The following 10 crystals that contain carbon were calculated with PET-MAD-S 1.6 in UPET, and the table gives their density and elastic constant C33.

```
crystal	structure	density (g/cm³)	C33 (GPa)
Ta2NbC3	P-3m1	12.153	349.3
Ti3Al2W3C4	P-3m1	8.911	324.0
TiSi4C5	I-4m2	3.362	341.4
Ti2GeSnC2	P3m1	5.146	212.0
TaMo2CN2	P-6m2	10.912	624.1
Ta2C	P-31m	15.100	428.4
Hf2TaC3	I4/mmm	13.295	557.3
HfTa2SiC4	P3m1	9.428	279.0
Hf4TiC2N3	R3m	11.858	404.3
Ga2CS	R-3m	5.832	309.4
```

In this table the density is highest for Ta2C and lowest for TiSi4C5, with values of 15.100 g/cm³ and 3.362 g/cm³. Crystals with a higher elastic constant C33 tend to have a higher density as well, though not in every case. A counterexample is TiSi4C5 against HfTa2SiC4: its elastic constant C33 is higher (341.4 GPa against 279.0 GPa), but its density of 3.362 g/cm³ is lower than the 9.428 g/cm³ of HfTa2SiC4. A mean density of 12.178 g/cm³ is found for the 5 crystals that contain tantalum, and one of 7.022 g/cm³ for the rest.